### Density of states near the Fermi level, mean nearest-neighbour distance, work function and surface energy across a set of films with (110) faces

Here are 14 films with (110) faces with their density of states near the Fermi level, mean nearest-neighbour distance, work function and surface energy. Every value comes from a PBEsol calculation in VASP 6.6.1.

```json
[
  {"crystal": "Pt(110)", "crystal structure": "fcc", "film": "4.2 Å", "DOS within 0.2 eV of the Fermi level (states/eV per atom)": 2.6, "mean nearest-neighbour distance (Å)": 2.6331, "work function (eV)": 5.44, "surface energy (J/m²)": 2.4},
  {"crystal": "Rh(110)", "crystal structure": "fcc", "film": "10.7 Å", "DOS within 0.2 eV of the Fermi level (states/eV per atom)": 1.6, "mean nearest-neighbour distance (Å)": 2.5922, "work function (eV)": 4.66, "surface energy (J/m²)": 2.8},
  {"crystal": "NiAg(110)", "crystal structure": "CsCl type", "film": "12.7 Å", "DOS within 0.2 eV of the Fermi level (states/eV per atom)": 1.4, "mean nearest-neighbour distance (Å)": 2.5670, "work function (eV)": 4.82, "surface energy (J/m²)": 1.5},
  {"crystal": "Ta(110)", "crystal structure": "bcc", "film": "7.0 Å", "DOS within 0.2 eV of the Fermi level (states/eV per atom)": 1.3, "mean nearest-neighbour distance (Å)": 2.7839, "work function (eV)": 4.88, "surface energy (J/m²)": 2.6},
  {"crystal": "Cs(110)", "crystal structure": "fcc", "film": "10.7 Å", "DOS within 0.2 eV of the Fermi level (states/eV per atom)": 1.3, "mean nearest-neighbour distance (Å)": 5.2758, "work function (eV)": 1.96, "surface energy (J/m²)": 0.1},
  {"crystal": "AlRu(110)", "crystal structure": "CsCl type", "film": "17.0 Å", "DOS within 0.2 eV of the Fermi level (states/eV per atom)": 0.9, "mean nearest-neighbour distance (Å)": 2.5705, "work function (eV)": 4.81, "surface energy (J/m²)": 2.6},
  {"crystal": "RhPb(110)", "crystal structure": "CsCl type", "film": "7.0 Å", "DOS within 0.2 eV of the Fermi level (states/eV per atom)": 0.7, "mean nearest-neighbour distance (Å)": 2.7838, "work function (eV)": 4.25, "surface energy (J/m²)": 0.5},
  {"crystal": "Nb2Cr2CN(110)", "crystal structure": "P4mm", "film": "8.6 Å", "DOS within 0.2 eV of the Fermi level (states/eV per atom)": 0.6, "mean nearest-neighbour distance (Å)": 2.0149, "work function (eV)": 4.22, "surface energy (J/m²)": 2.2},
  {"crystal": "CuPt2W(110)", "crystal structure": "P4/mmm", "film": "5.9 Å", "DOS within 0.2 eV of the Fermi level (states/eV per atom)": 0.6, "mean nearest-neighbour distance (Å)": 2.6518, "work function (eV)": 5.06, "surface energy (J/m²)": 2.7},
  {"crystal": "LiHg(110)", "crystal structure": "CsCl type", "film": "4.6 Å", "DOS within 0.2 eV of the Fermi level (states/eV per atom)": 0.6, "mean nearest-neighbour distance (Å)": 2.8733, "work function (eV)": 3.43, "surface energy (J/m²)": 0.6},
  {"crystal": "LiInCuAu(110)", "crystal structure": "F-43m", "film": "4.4 Å", "DOS within 0.2 eV of the Fermi level (states/eV per atom)": 0.5, "mean nearest-neighbour distance (Å)": 2.6509, "work function (eV)": 3.79, "surface energy (J/m²)": 0.9},
  {"crystal": "ZrAlC2(110)", "crystal structure": "P4/mmm", "film": "4.6 Å", "DOS within 0.2 eV of the Fermi level (states/eV per atom)": 0.4, "mean nearest-neighbour distance (Å)": 2.1535, "work function (eV)": 4.21, "surface energy (J/m²)": 1.2},
  {"crystal": "In4Cu(110)", "crystal structure": "Ccce", "film": "11.0 Å", "DOS within 0.2 eV of the Fermi level (states/eV per atom)": 0.4, "mean nearest-neighbour distance (Å)": 2.6612, "work function (eV)": 4.12, "surface energy (J/m²)": 0.6},
  {"crystal": "MgAg(110)", "crystal structure": "CsCl type", "film": "9.3 Å", "DOS within 0.2 eV of the Fermi level (states/eV per atom)": 0.3, "mean nearest-neighbour distance (Å)": 2.8177, "work function (eV)": 4.03, "surface energy (J/m²)": 1.0}
]
```

Crystals with a larger work function tend to have a higher surface energy as well, though not in every case. Compare Pt(110) and Rh(110). The work function of Pt(110) is larger (5.44 eV against 4.66 eV), but its surface energy is lower (2.4 J/m² against 2.8 J/m²). With work function values of 4.25 eV and 4.22 eV, RhPb(110) and Nb2Cr2CN(110) are close. Their surface energies, 0.5 J/m² and 2.2 J/m², are far apart.